Using LDA in GPAW 26.7.0, we calculated the band gaps of 12 crystals that contain calcium, and the results are listed below. For the record, PBEsol was used to relax the crystal structures before these values were calculated. The column for mean atomic mass is taken from the formula of each crystal, not from the calculations.

```json
[
  {"crystal": "Ca2CoAg", "structure": "P4/mmm", "mean atomic mass (u)": 61.74, "band gap (eV)": 0.00},
  {"crystal": "CaZrTiPbO6", "structure": "Pm", "mean atomic mass (u)": 48.24, "band gap (eV)": 2.72},
  {"crystal": "CaHfAu10", "structure": "P6/mmm", "mean atomic mass (u)": 182.36, "band gap (eV)": 0.00},
  {"crystal": "SrCaNb2O6", "structure": "P4/mmm", "mean atomic mass (u)": 40.95, "band gap (eV)": 0.00},
  {"crystal": "CaAl2", "structure": "cubic Laves", "mean atomic mass (u)": 31.35, "band gap (eV)": 0.00},
  {"crystal": "CaHfSnPbO6", "structure": "F-43m", "mean atomic mass (u)": 64.05, "band gap (eV)": 3.25},
  {"crystal": "SrCaTi2O6", "structure": "P4/mmm", "mean atomic mass (u)": 31.94, "band gap (eV)": 1.82},
  {"crystal": "SrCaTi2O6", "structure": "I-42m", "mean atomic mass (u)": 31.94, "band gap (eV)": 2.10},
  {"crystal": "Ca4Bi2O", "structure": "I4/mmm", "mean atomic mass (u)": 84.90, "band gap (eV)": 0.74},
  {"crystal": "CaMgC2O6", "structure": "R-3", "mean atomic mass (u)": 18.44, "band gap (eV)": 4.96},
  {"crystal": "Ca3Ta4SnO14", "structure": "R-3m", "mean atomic mass (u)": 53.94, "band gap (eV)": 1.27},
  {"crystal": "CaMgSi", "structure": "Pnma", "mean atomic mass (u)": 30.82, "band gap (eV)": 0.00}
]
```

Knowing the mean atomic mass of a crystal in this set tells you little about its band gap. Despite nearly matching mean atomic mass (31.35 u for CaAl2, 31.94 u for SrCaTi2O6 (I-42m)), the two differ clearly in band gap, with 0.00 eV and 2.10 eV.